I ran r2SCAN+rVV10 calculations in the unnamed code for 9 point defects in crystals that contain indium and collected their change in volume per atom and maximum gap near the Fermi level in the table below.

| crystal | crystal structure | defect | change in volume (%) | max. gap near the Fermi level (eV) |
|---|---|---|---|---|
| InSe | R3m | Li-doped, cell of 28 atoms | -2.42 | 0.9 |
| ScAl2In3N6 | P31m | Mg-doped, cell of 36 atoms | -1.12 | 1.9 |
| YScInN3 | Imm2 | Ti-doped, cell of 54 atoms | -0.94 | 1.5 |
| InS | Pnnm | 6.25% Pb | -0.73 | 0.4 |
| Sc2InN3 | P-3m1 | O-doped, cell of 24 atoms | -0.25 | 1.5 |
| AlGa2In3N6 | P3m1 | Fe-doped, cell of 36 atoms | 0.19 | 0.4 |
| Ga3InO6 | Cm | 8.33% Si | 0.44 | 2.6 |
| AlIn3P4 | P-42m | Cd-doped, −2.4% biaxial strain in the (001) plane, cell of 32 atoms | 0.97 | 1.6 |
| Al3InAs3P | Pm | Pb-doped, cell of 32 atoms | 2.52 | 0.9 |

Of all entries, Pb-doped Al3InAs3P comes out with the largest change in volume per atom (2.52 %). The smallest change in volume per atom is that of Li-doped InSe, at -2.42 %. Set side by side, the changes in volume per atom and maximum gaps near the Fermi level of these crystals show no clear pattern. Averaged over the 4 crystals that contain aluminium, the change in volume per atom is 0.64 %. For the rest it is -0.78 %.